Calculation of lattice parameter a and maximum zone-centre phonon frequency without LO shift for crystals of space group I4_1/amd that contain nitrogen

The table lists the lattice parameter a and maximum zone-centre phonon frequency without LO shift of 8 crystals of space group I4_1/amd that contain nitrogen, as calculated with PBEsol in the unnamed code.

```
crystal	a (Å)	max. phonon at Γ, no LO shift (cm⁻¹)
Ti2N	4.11	652.9
HfCuN2	4.20	641.3
Al2N	4.25	666.9
W2N	4.25	653.1
MgHfN2	4.41	559.1
Sc2N	4.44	481.2
HfCdN2	4.50	514.6
CaHfN2	4.62	551.8
```

Of all entries, CaHfN2 has the largest lattice parameter a, at 4.62 Å, while Ti2N has the smallest, at 4.11 Å. A tendency is seen for the maximum zone-centre phonon frequency without LO shift to fall as the lattice parameter a rises: a larger lattice parameter a mostly goes with a lower maximum zone-centre phonon frequency without LO shift. One exception is given by Al2N, whose lattice parameter a (4.25 Å) is larger than that of Ti2N (4.11 Å) while its maximum zone-centre phonon frequency without LO shift (666.9 cm⁻¹) is higher than that of Ti2N (652.9 cm⁻¹). CaHfN2 and Sc2N also depart from the tendency. Although a larger lattice parameter a is obtained for CaHfN2 (4.62 Å, compared with 4.44 Å for Sc2N), its maximum zone-centre phonon frequency without LO shift of 551.8 cm⁻¹ is higher than the 481.2 cm⁻¹ found for Sc2N. A mean lattice parameter a of 4.43 Å is found for the 4 crystals that contain hafnium, compared with 4.26 Å for the rest.